Set: 15 crystals that contain sulfur. Quantities: formation energy, shear modulus and longitudinal speed of sound. Source: PET-MAD-S 1.6+D3(BJ) calculations in UPET 0.3.1.

| crystal | structure | formation energy (eV/atom) | shear modulus (GPa) | longitudinal speed of sound (km/s) |
|---|---|---|---|---|
| Rb8Se3S | Pm-3m | −1.286 | 7 | 2.8 |
| Rb8SeS3 | Pm-3m | −1.291 | 7 | 3.0 |
| Hg7Se2S5 | I-4m2 | −0.258 | 11 | 3.0 |
| Cd2Hg2SeS3 | Pmm2 | −0.540 | 12 | 3.4 |
| CdHgSeS | P3m1 | −0.509 | 15 | 3.4 |
| GaCd2AgS4 | I-42m | −0.777 | 17 | 4.3 |
| Mg3HgSe2S2 | Pmm2 | −1.248 | 18 | 4.3 |
| Zn2Cd4TeS5 | P3m1 | −0.824 | 18 | 4.2 |
| In2SeS | Pmn2_1 | −0.701 | 21 | 3.3 |
| ScAg2AsS4 | P2/m | −0.824 | 22 | 4.6 |
| Li2LaBiS4 | C2/m | −1.572 | 23 | 4.1 |
| Zn3Te2S | I-4m2 | −0.679 | 28 | 4.2 |
| Al2Cu2SeS3 | C2 | −0.948 | 32 | 5.6 |
| Zn2GaCuS4 | I-42m | −0.913 | 33 | 5.3 |
| AlInS3 | R32 | −1.046 | 41 | 6.1 |

Group 1: the 8 crystals that contain selenium, mean shear modulus 15 GPa. Group 2: all others, mean shear modulus 26 GPa. In most cases, where the shear modulus is higher, the longitudinal speed of sound is higher. The trend fails for Li2LaBiS4 against GaCd2AgS4. Shear modulus: 23 GPa and 17 GPa. Longitudinal speed of sound: 4.1 km/s and 4.3 km/s. The longitudinal speed of sound of Li2LaBiS4 is lower despite the higher shear modulus.

Calculations of this kind do not show whether all of these crystals can be made. Some of them exist only on paper.